The following 8 point defects in crystals that contain aluminium are listed with their outward shift of the neighbours, maximum shift of a host atom and density of states near the Fermi level, as calculated in VASP 6.6.1 with PBE.

| crystal | crystal structure | defect | mean outward shift of neighbours (Å) | max. shift of a host atom (Å) | DOS within 0.4 eV of the Fermi level (states/eV per atom) |
|---|---|---|---|---|---|
| AlGaAsN | R3m | N vacancy, cell of 27 atoms | -0.172 | 1.7 | 0.15 |
| Ti2TaAl11Ni2 | P4mm | Al vacancy (site 7 of 7), cell of 31 atoms | -0.087 | 0.1 | 0.42 |
| Al3Cu2 | P-3m1 | Cu vacancy, cell of 29 atoms | -0.066 | 0.2 | 0.30 |
| Al2NiCu | P4/mmm | Al vacancy, cell of 31 atoms | -0.038 | 0.2 | 0.30 |
| TiNbAl6 | C2/m | Al vacancy (next to 8 Al, 1 Nb and 3 Ti), cell of 23 atoms | -0.038 | 0.1 | 0.50 |
| ZrAl3 | I4/mmm | Al vacancy (site 2 of 3), cell of 31 atoms | -0.036 | 0.1 | 0.32 |
| Al5Ni | Cmmm | Al-on-Ni antisite, cell of 36 atoms | 0.066 | 0.1 | 0.43 |
| Al3PN2 | P3m1 | Al vacancy (site 6 of 6), cell of 35 atoms | 0.451 | 0.5 | 0.09 |

The highest density of states near the Fermi level belongs to the Al vacancy in TiNbAl6, at 0.50 states/eV per atom. The lowest belongs to the Al vacancy in Al3PN2, at 0.09 states/eV per atom. In most cases, the higher the density of states near the Fermi level, the smaller the maximum shift of a host atom. Compare the N vacancy in AlGaAsN and the Al vacancy in Al3PN2: density of states near the Fermi level 0.15 states/eV per atom against 0.09 states/eV per atom, maximum shift of a host atom 1.7 Å against 0.5 Å. Here the higher density of states near the Fermi level comes with a maximum shift of a host atom that is larger.